Using PBEsol in GPAW, we computed the work function and density of states near the Fermi level of 10 films with (001) faces. The table summarizes what came out. The structures used here were first relaxed with r2SCAN. The tabulated values were then calculated on those fixed structures.

| crystal | crystal structure | film | work function (eV) | DOS within 0.2 eV of the Fermi level (states/eV per atom) |
|---|---|---|---|---|
| Ta8Au(001) | I4/mmm | 3.4 Å | 3.968 | 1.33 |
| TaAg(001) | P4/nmm | 12.1 Å | 4.637 | 1.26 |
| TiTa2C3(001) | Immm | 4.7 Å | 4.306 | 0.68 |
| VC(001) | rock salt | 10.3 Å | 4.328 | 0.57 |
| GaP(001) | rock salt | 10.2 Å | 4.758 | 0.49 |
| PdSe2(001) | Pa-3 | 12.5 Å | 5.057 | 0.43 |
| YS(001) | rock salt | 16.4 Å | 2.528 | 0.40 |
| MnAl12(001) | Im-3 | 11.1 Å | 3.977 | 0.40 |
| Au8Pt(001) | I4/mmm | 4.1 Å | 5.319 | 0.34 |
| YSb(001) | rock salt | 9.2 Å | 3.951 | 0.13 |

Comparing the density of states near the Fermi level column with the work function column, we find no clear pattern between the two. The work function spans a range from 2.528 eV for YS(001) up to 5.319 eV for Au8Pt(001).